## Lattice parameter a, density and density of states near the Fermi level of crystals of space group P-6m2 that contain ruthenium

Here we have 6 crystals of space group P-6m2 that contain ruthenium, and the table gives their lattice parameter a, density and density of states near the Fermi level as we calculate them with PBEsol in CP2K. We work out the mean atomic mass from the formula, so it isn't a result of the calculations.

| crystal | a (Å) | density (g/cm³) | DOS within 0.2 eV of the Fermi level (states/eV per atom) | mean atomic mass (u) |
|---|---|---|---|---|
| RhRu9 | 2.694 | 12.5 | 0.823 | 101 |
| IrRu3 | 2.701 | 15.2 | 0.745 | 124 |
| RhRu3 | 2.703 | 12.4 | 0.846 | 102 |
| Ru9Re | 2.710 | 13.4 | 0.793 | 110 |
| RuMo2N3 | 2.839 | 9.3 | 0.528 | 56 |
| Ru3Si2 | 4.023 | 8.2 | 1.030 | 72 |

Of all these crystals, RhRu9 shows the smallest lattice parameter a at 2.694 Å, while Ru3Si2 reaches 4.023 Å, the largest lattice parameter a here. If we compare any two crystals, the one with the larger lattice parameter a most often has the lower density. Not every pair follows it. IrRu3 has a lattice parameter a of 2.701 Å and RhRu9 one of 2.694 Å, but the density of IrRu3 is 15.2 g/cm³, which is higher than the 12.5 g/cm³ of RhRu9.